# Table of effective hole mass and band gap for crystals of space group Cm

For 15 crystals of space group Cm, effective hole mass and band gap were calculated with mBJ in VASP and are given in the table. The structures used here came from an earlier relaxation with PBE. Unlike the other columns, the mean atomic mass followed directly from the formula.

| crystal | mean atomic mass (u) | hole mass (mₑ) | band gap (eV) |
|---|---|---|---|
| MgZn4CdO6 | 41.2 | 1.159 | 2.5 |
| Si2Ge | 42.9 | 0.236 | 1.1 |
| Al3Ga2InP6 | 43.4 | 0.339 | 2.3 |
| Al4Ga3InAs2P6 | 48.0 | 0.331 | 2.0 |
| Zn2GaIn3O8 | 48.1 | 1.617 | 2.4 |
| CaZnCd2O4 | 49.3 | 1.236 | 2.4 |
| Al5Sb2As2P | 55.9 | 0.371 | 1.5 |
| AlGa6Sb2As5 | 76.0 | 0.157 | 0.8 |
| Ga5Sb2As2P | 77.3 | 0.144 | 0.8 |
| CuAg2TeS3I | 78.7 | 0.943 | 1.3 |
| TaNbSe5 | 95.5 | 1.193 | 0.7 |
| Cd3TeSeS | 96.0 | 0.407 | 1.2 |
| MgSn4Te2Se3 | 99.1 | 0.135 | 0.6 |
| MgSn2Pb2Te2Se3 | 116.8 | 0.180 | 0.8 |
| MgPb4Te2Se3 | 134.5 | 0.244 | 1.3 |

Where the effective hole mass was larger, the band gap was mostly larger too. The comparison of TaNbSe5 with MgPb4Te2Se3 ran the other way. With 1.193 mₑ against 0.244 mₑ, TaNbSe5 had the larger effective hole mass, yet its band gap of 0.7 eV was smaller than the 1.3 eV of MgPb4Te2Se3.

Crystals that contain oxygen, 3 in all, averaged 1.337 mₑ in effective hole mass, against 0.390 mₑ for the remaining ones. In effective hole mass, the table spanned 0.135 mₑ (MgSn4Te2Se3) to 1.617 mₑ (Zn2GaIn3O8).